# Calculated density and mean nearest-neighbour distance for crystals that contain magnesium

We calculated density and mean nearest-neighbour distance for 16 crystals that contain magnesium with CHGNet 0.3.0, running the chgnet package. The values follow.

```
crystal           structure  density (g/cm³)  mean nearest-neighbour distance (Å)
YMg               CsCl type              3.4                               3.2934
MgZr3            Cu3Au type              5.5                               3.1717
LiMg7                 P-6m2              1.6                               3.1589
MgTe               wurtzite              3.7                               2.8152
MgPd3            Cu3Au type              9.1                               2.8103
Mg2ZnCd2HgTe6            C2              5.2                               2.7772
Mg2Ni          antifluorite              3.1                               2.6542
MgBe2P2               P-3m1              2.4                               2.3021
MgMnF4               P4/mmm              3.8                               2.1990
Ba2MgTeO6             Fm-3m              6.2                               2.1761
MgZnO2               P4/mmm              5.1                               2.1319
Mg2Co3HgO6             P3m1              6.6                               2.1138
Mg3TeO6                 R-3              4.3                               1.9763
MgCu3O4               P-43m              4.9                               1.9702
MgCdCo4O8             F-43m              5.7                               1.9613
MgSiN2                I-42d              3.1                               1.8503
```

The density is highest for MgPd3 and lowest for LiMg7. Across these crystals, density and mean nearest-neighbour distance appear unrelated.